Calculated maximum zone-centre phonon frequency without LO shift and density of crystals of space group Imm2 that contain oxygen

We calculated the maximum zone-centre phonon frequency without LO shift and density of 12 crystals of space group Imm2 that contain oxygen with MACE-MPA-0, using MACE, and collected the results in this table. The mean atomic mass is taken from the formula rather than from the calculations.

```
crystal     mean atomic mass (u)  max. phonon at Γ, no LO shift (cm⁻¹)  density (g/cm³)
Si3Ge2O10                  25.97                                1083.8            1.868
Cd2SiH2O5                  33.49                                3633.0            3.815
HfSi2SnO8                  40.11                                 871.5            6.459
HfTi2NbO8                  41.26                                 675.7            5.845
HfTi2MoO8                  41.51                                 739.3            5.922
HfNbSiO6                   43.94                                 665.5            7.471
ZrAl2PbO6                  44.84                                 717.5            6.777
Na2In2SeO3                 50.32                                 452.9            4.857
HfTiTaO6                   55.92                                 647.8            8.993
HfTiWO6                    56.24                                 620.4            9.013
RbLaPdO3                   63.13                                 505.0            6.384
TiSnPb2O6                  67.70                                 720.8            8.245
```

Among these, Cd2SiH2O5 has the highest maximum zone-centre phonon frequency without LO shift (3633.0 cm⁻¹) and Na2In2SeO3 has the lowest maximum zone-centre phonon frequency without LO shift (452.9 cm⁻¹). In most cases, the crystals with a higher maximum zone-centre phonon frequency without LO shift show a lower mean atomic mass. Not every pair fits. The maximum zone-centre phonon frequency without LO shift of TiSnPb2O6 is higher than that of Na2In2SeO3 (720.8 cm⁻¹ against 452.9 cm⁻¹), and still the mean atomic mass of TiSnPb2O6 is higher (67.70 u against 50.32 u). ZrAl2PbO6 and TiSnPb2O6 nearly match in maximum zone-centre phonon frequency without LO shift (717.5 cm⁻¹ and 720.8 cm⁻¹), while their values of mean atomic mass, 44.84 u and 67.70 u, are clearly apart. The mean maximum zone-centre phonon frequency without LO shift is 1563.5 cm⁻¹ across the 4 crystals that contain silicon, compared with 634.9 cm⁻¹ across the others.